**Point defects in crystals that contain scandium: outward shift of the neighbours and gap between filled and empty levels**

This entry collects the outward shift of the neighbours and gap between filled and empty levels of 10 point defects in crystals that contain scandium. All values come from r2SCAN+rVV10 calculations run in the unnamed code.

```
crystal     crystal structure                                                    defect  mean outward shift of neighbours (Å)  gap between filled and empty levels (eV)
ScZn3AlO6                 R3m         Al-on-Zn antisite (site 2 of 3), cell of 33 atoms                                 -0.17                                      0.00
ScZn3GaO6                 R3m                 O vacancy (site 1 of 6), cell of 32 atoms                                 -0.13                                      2.36
ScAlGaInO6                 R3                       Al-on-Sc antisite, cell of 40 atoms                                 -0.13                                      3.77
ScGe2SbTe5               P3m1                              Sb vacancy, cell of 35 atoms                                 -0.07                                      0.00
Sc3Ga2InN6               P3m1                       Sc-on-In antisite, cell of 48 atoms                                 -0.03                                      1.46
ScNiSb           half-Heusler                       Sb-on-Sc antisite, cell of 48 atoms                                 -0.01                                      0.34
Y2ScAlO6                   R3  O vacancy (next to 1 Al, 1 Sc and 2 Y), cell of 39 atoms                                  0.00                                      1.79
Sc2Ge2Te5               P-3m1                              Ge vacancy, cell of 35 atoms                                  0.01                                      0.00
Y3Sc4InN8                Pmmm                        Y-on-Sc antisite, cell of 32 atoms                                  0.07                                      0.64
ScNbPb2O6                Amm2                O vacancy (next to 1 Nb), cell of 29 atoms                                  0.29                                      0.46
```

No consistent pattern links the gap between filled and empty levels to the outward shift of the neighbours among these crystals. At 0.29 Å, the outward shift of the neighbours of the O vacancy in ScNbPb2O6 is the largest listed, whereas that of the Al-on-Zn antisite in ScZn3AlO6, at -0.17 Å, is the smallest. The 3 crystals that contain aluminium have a mean outward shift of the neighbours of -0.10 Å, while the remaining ones average 0.02 Å.